Mean nearest-neighbour distance and density of crystals that contain tellurium

For 13 crystals that contain tellurium we calculated the mean nearest-neighbour distance and density with PET-OMAD-S in UPET, and the results are gathered in the table below. The mean atomic mass is included for reference and is fixed by the formula, not by any calculation.

```
crystal,structure,mean atomic mass (u),mean nearest-neighbour distance (Å),density (g/cm³)
Al2TeS,P4/mmm,53.4,2.75,4.3
Zn4TeO3,P-43m,54.6,2.10,6.1
Rb2Cu2TeSe,P4mm,84.1,2.86,5.3
Zn6Te5S,P31m,88.5,2.50,5.6
NbCu3Te4,I-42m,99.2,2.57,6.2
Cd3Te2Se,Imm2,111.9,2.70,5.8
RuTe2,Pnnm,118.8,2.62,8.7
CdTe,wurtzite,120.0,2.81,5.8
CdTe,zinc blende,120.0,2.81,5.8
Lu3ZrTe4,Pm-3m,140.8,2.98,8.9
GeBi2Te4,I-4m2,143.0,2.99,7.4
ZnHg2PbTe4,R3m,148.0,2.79,7.0
SnBi2Te4,I-4m2,149.6,3.07,7.3
```

There is a general tendency for the mean atomic mass to be higher in crystals whose mean nearest-neighbour distance is larger, with some exceptions. One exception to this is Rb2Cu2TeSe, which has a larger mean nearest-neighbour distance than RuTe2 (2.86 Å against 2.62 Å), yet its mean atomic mass of 84.1 u is lower than the 118.8 u of RuTe2. The mean nearest-neighbour distance ranges from 2.10 Å for Zn4TeO3 up to 3.07 Å for SnBi2Te4.